Results for crystals that contain iron: Young's modulus, elastic constant C44 and mean nearest-neighbour distance

The Young's modulus, elastic constant C44 and mean nearest-neighbour distance of 10 crystals that contain iron were computed at the PET-OMat-S level with UPET 0.3.1. The table below gives the results. The mean atomic masses were derived from the formulas alone.

| crystal | structure | Young's modulus (GPa) | C44 (GPa) | mean atomic mass (u) | mean nearest-neighbour distance (Å) |
|---|---|---|---|---|---|
| MnFeSb | P4/nmm | 93.51 | 23 | 77.5 | 2.56 |
| Mn3Fe3Sn2 | P4mm | 130.79 | 96 | 71.2 | 2.68 |
| FePd6Sb | P4/mmm | 135.11 | 62 | 102.0 | 2.76 |
| Fe3Ni2Rh | P3m1 | 145.22 | 47 | 64.6 | 2.46 |
| FeNi2SbO6 | R3 | 202.62 | 75 | 39.1 | 2.00 |
| Cr3Fe3Ge2 | P-6m2 | 152.82 | 46 | 58.6 | 2.51 |
| Y2MnFePb2 | P-4m2 | 55.51 | 10 | 117.2 | 2.94 |
| Fe2CoPt5 | I4/mmm | 247.68 | 120 | 143.3 | 2.72 |
| LaAl2FeO6 | Fm-3m | 218.84 | 93 | 34.5 | 2.03 |
| Fe3Si | Fm-3m | 248.75 | 142 | 48.9 | 2.42 |

Where the Young's modulus was higher, the elastic constant C44 was usually higher too. Cr3Fe3Ge2 and Mn3Fe3Sn2 went against this tendency. Cr3Fe3Ge2 had the higher Young's modulus (152.82 GPa against 130.79 GPa), yet its elastic constant C44 (46 GPa) was lower than that of Mn3Fe3Sn2 (96 GPa). For the 3 entries that contain manganese, the mean elastic constant C44 came to 43 GPa. For the others it came to 84 GPa.